**Density and volume per atom across crystals that contain indium**

This table gives calculated density and volume per atom for 15 crystals that contain indium. The calculations used SevenNet-l3i5 and were run in SevenNet 0.13.0. No calculation was needed for the mean atomic mass. It is fixed by each formula.

| crystal | structure | mean atomic mass (u) | density (g/cm³) | volume per atom (Å³) |
|---|---|---|---|---|
| InBiTeO | P4/nmm | 117 | 7.9 | 24.543 |
| AlIn3P4 | P-43m | 62 | 4.1 | 25.043 |
| LuAl2InO6 | P4/mmm | 44 | 7.3 | 10.050 |
| YSc2In2N5 | C2/m | 48 | 6.2 | 12.831 |
| ScIn3Si4O14 | C2 | 33 | 4.5 | 12.278 |
| Sc2InAs2P | P-6m2 | 64 | 4.0 | 26.395 |
| AlGaIn2S5O | Cm | 50 | 4.2 | 19.981 |
| Al2GaInAs2P2 | P3m1 | 56 | 4.0 | 23.526 |
| InCuSe2 | Pmn2_1 | 84 | 5.5 | 25.596 |
| InCu7Ag2Sn2 | P3m1 | 84 | 9.0 | 15.576 |
| Sr2In2O5 | Ima2 | 54 | 5.5 | 16.165 |
| AlIn3Cu4O8 | C2/m | 47 | 5.9 | 13.185 |
| GaIn4As4N | I4mm | 84 | 6.4 | 21.798 |
| AlGa2In2P5 | Cm | 55 | 4.0 | 22.915 |
| TaInSe2 | P-6m2 | 113 | 7.8 | 24.220 |

By volume per atom, Sc2InAs2P comes out on top with 26.395 Å³ and LuAl2InO6 at the bottom with 10.050 Å³. As a rule, a higher mean atomic mass comes with a larger volume per atom here, with some exceptions.

InCu7Ag2Sn2 and Al2GaInAs2P2 are an exception. InCu7Ag2Sn2 has a higher mean atomic mass than Al2GaInAs2P2 (84 u and 56 u), but a smaller volume per atom (15.576 Å³ and 23.526 Å³). Averaged over the 4 crystals that contain phosphorus, the volume per atom is 24.470 Å³. For the others it is 17.838 Å³. Compare Sr2In2O5 and AlGa2In2P5. Their mean atomic mass is nearly equal, 54 u and 55 u, while their volume per atom clearly differs, 16.165 Å³ and 22.915 Å³.